**Crystals of the Cu3Au type: mean nearest-neighbour distance and density**

MACE calculations with MACE-MPA-0 gave the mean nearest-neighbour distance and density of the 14 crystals of the Cu3Au type set out in the table. The mean atomic mass given in the table is simply taken from the formula of each crystal.

```json
[
  {"crystal": "InAu3", "mean nearest-neighbour distance (Å)": 2.9924, "density (g/cm³)": 15.5, "mean atomic mass (u)": 176.4},
  {"crystal": "HfPd3", "mean nearest-neighbour distance (Å)": 2.8345, "density (g/cm³)": 12.8, "mean atomic mass (u)": 124.4},
  {"crystal": "CrRh3", "mean nearest-neighbour distance (Å)": 2.6944, "density (g/cm³)": 10.8, "mean atomic mass (u)": 90.2},
  {"crystal": "Ag3Sn", "mean nearest-neighbour distance (Å)": 3.0256, "density (g/cm³)": 9.4, "mean atomic mass (u)": 110.6},
  {"crystal": "CoCu3", "mean nearest-neighbour distance (Å)": 2.5494, "density (g/cm³)": 8.8, "mean atomic mass (u)": 62.4},
  {"crystal": "InCu3", "mean nearest-neighbour distance (Å)": 2.7315, "density (g/cm³)": 8.8, "mean atomic mass (u)": 76.4},
  {"crystal": "TiAg3", "mean nearest-neighbour distance (Å)": 2.9364, "density (g/cm³)": 8.6, "mean atomic mass (u)": 92.9},
  {"crystal": "VCo3", "mean nearest-neighbour distance (Å)": 2.4961, "density (g/cm³)": 8.6, "mean atomic mass (u)": 56.9},
  {"crystal": "GaCu3", "mean nearest-neighbour distance (Å)": 2.6170, "density (g/cm³)": 8.5, "mean atomic mass (u)": 65.1},
  {"crystal": "Mn3Ge", "mean nearest-neighbour distance (Å)": 2.5895, "density (g/cm³)": 8.0, "mean atomic mass (u)": 59.4},
  {"crystal": "CeSn3", "mean nearest-neighbour distance (Å)": 3.3294, "density (g/cm³)": 7.9, "mean atomic mass (u)": 124.1},
  {"crystal": "AlCu3", "mean nearest-neighbour distance (Å)": 2.6032, "density (g/cm³)": 7.2, "mean atomic mass (u)": 54.4},
  {"crystal": "LaGa3", "mean nearest-neighbour distance (Å)": 3.1605, "density (g/cm³)": 6.5, "mean atomic mass (u)": 87.0},
  {"crystal": "Ti3Zn", "mean nearest-neighbour distance (Å)": 2.8377, "density (g/cm³)": 5.4, "mean atomic mass (u)": 52.2}
]
```

- The mean nearest-neighbour distance is largest for CeSn3 (3.3294 Å) and smallest for VCo3 (2.4961 Å).
- Taken across the table, the crystals with the larger mean nearest-neighbour distance mostly show the higher mean atomic mass too.
- Compare LaGa3 and HfPd3. Although LaGa3 has the larger mean nearest-neighbour distance (3.1605 Å, with 2.8345 Å for HfPd3), its mean atomic mass is lower, at 87.0 u against 124.4 u.
- Likewise for Ti3Zn and CoCu3, where Ti3Zn has the larger mean nearest-neighbour distance of the two at 2.8377 Å (against 2.5494 Å for CoCu3) but a mean atomic mass of 52.2 u, which is lower than the 62.4 u found for CoCu3.
- In the series AlCu3 2.6032 Å, GaCu3 2.6170 Å, InCu3 2.7315 Å, only one element is swapped for the next one down its group, and the mean nearest-neighbour distance increases at every step.
- With a mean nearest-neighbour distance of 2.9924 Å, InAu3 is very near Ag3Sn at 3.0256 Å. The mean atomic mass is another matter: 176.4 u against 110.6 u.